Crystals of space group Cm that contain arsenic: band gaps

For 13 crystals of space group Cm that contain arsenic, the table reports the band gaps, computed at the PBE+D3(BJ) level in GPAW 26.7.0. All calculations start from structures previously relaxed with PBEsol. The mean atomic mass is determined by the formula and is therefore independent of the method used. The band gaps in this set were obtained with PBE+D3(BJ), which usually gives values smaller than those measured.

\begin{tabular}{lrr}
\hline
crystal & band gap (eV) & mean atomic mass (u) \\
\hline
Ga4In2AsP5 & 0.614 & 62 \\
In2SbAs & 0.000 & 107 \\
Al4AsP3 & 1.456 & 34 \\
AlGa7As5N3 & 0.000 & 58 \\
In5Sb2As3 & 0.000 & 104 \\
AlIn4Sb2As3 & 0.000 & 95 \\
Al3Ga3AsP5 & 1.470 & 43 \\
Al3Ga3As5P & 1.326 & 58 \\
Al8AsP7 & 0.623 & 32 \\
Al7Ga2As6P3 & 1.436 & 48 \\
Ga3In2As3P2 & 0.502 & 73 \\
AlIn4Sb3As2 & 0.000 & 100 \\
Al3Ga3As2P4 & 1.414 & 47 \\
\hline
\end{tabular}

Across the table, the band gap mostly falls as the mean atomic mass rises, though not in every case. Al7Ga2As6P3 and Al8AsP7 run against the tendency: with a mean atomic mass of 48 u against 32 u, Al7Ga2As6P3 has the higher mean atomic mass, whereas its band gap, 1.436 eV against 0.623 eV, is larger.

A further exception concerns Ga3In2As3P2 and AlGa7As5N3. Ga3In2As3P2 has the higher mean atomic mass (73 u against 58 u), yet its band gap is larger (0.502 eV against 0.000 eV). Of the crystals listed, 8 contain phosphorus. Their mean band gap is 1.105 eV, against 0.000 eV for the remainder.